**Calculated minimum direct gap, electron affinity, mean nearest-neighbour distance and ionisation energy of films that contain aluminium**

The table below lists the calculated minimum direct gap, electron affinity, mean nearest-neighbour distance and ionisation energy of 7 films that contain aluminium. All values were obtained with PBE in GPAW 26.7.0.

```
crystal             crystal structure                     film  minimum direct gap (eV)  electron affinity (eV)  mean nearest-neighbour distance (Å)  ionisation energy (eV)
Al3Ga2SbAs4(11-20)                R3m                    6.2 Å                      0.3                     4.8                                 2.50                    5.13
AlGa2As3(11-20)                  P3m1                    6.1 Å                      0.6                     4.8                                 2.48                    5.14
Al3BP4(010)                        Cm                    5.6 Å                      0.8                     4.8                                 2.16                    5.52
AlCuS2(110)                     I-42d                    5.7 Å                      1.4                     4.6                                 2.24                    5.70
AlAs(110)                           –  10 Å, As at the surface                      1.3                     4.5                                 2.46                    5.33
Al2InP3(11-20)                   P3m1                    8.0 Å                      1.6                     4.1                                 2.38                    5.60
AlGa4As5(100)                     I-4                    9.1 Å                      1.1                     3.6                                 2.52                    4.51
```

When the crystals are compared pairwise, the one with the larger electron affinity mostly has the smaller minimum direct gap. An exception is found in AlCuS2(110) and AlGa4As5(100). The electron affinity is 4.6 eV for AlCuS2(110) and 3.6 eV for AlGa4As5(100), so AlCuS2(110) has the larger electron affinity, while its minimum direct gap, 1.4 eV, is larger than that of AlGa4As5(100), 1.1 eV. The largest minimum direct gap in the table belongs to Al2InP3(11-20), at 1.6 eV, and the smallest to Al3Ga2SbAs4(11-20), at 0.3 eV.